Calculated volume per atom and formation energy for crystals that contain zinc

For 11 crystals that contain zinc I calculated the volume per atom and formation energy with MACE-MPA-0, using MACE. The results are in the table. I took the mean atomic mass directly from the formula, as it did not come out of the calculations.

```
crystal	mean atomic mass (u)	volume per atom (Å³)	formation energy (eV/atom)
ZnPb3 (Fm-3m)	172	28.88	0.1361
ZnIn5 (R32)	107	25.49	0.0619
Zn2CdTe3 (Imm2)	104	31.99	-0.4898
ZnCo3Ni3Pd (P4mm)	66	11.90	-0.0261
ZnInAuO4 (R3m)	63	13.57	-0.9603
MgZn3 (P6_3/mmc)	55	16.10	-0.0665
NaZnHBr2 (Pmmm)	50	20.34	-0.8525
Mg2ZnCd3O6 (C2/m)	46	11.67	-1.7163
ZrTiZn2O6 (C2/m)	37	12.97	-2.5699
MgZn2O3 (P6_3mc)	34	12.33	-1.9703
Mg3Zn5O8 (P3m1)	33	12.30	-2.0194
```

The volume per atom ranged from 11.67 Å³ for Mg2ZnCd3O6 up to 31.99 Å³ for Zn2CdTe3. Crystals with a higher mean atomic mass mostly had a larger volume per atom as well. ZnCo3Ni3Pd and NaZnHBr2 did not fit this. The mean atomic mass of ZnCo3Ni3Pd was higher (66 u against 50 u), but its volume per atom was smaller, 11.90 Å³ against 20.34 Å³. For the 5 crystals that contain oxygen, the volume per atom averaged 12.57 Å³, compared with 22.45 Å³ for the remaining ones.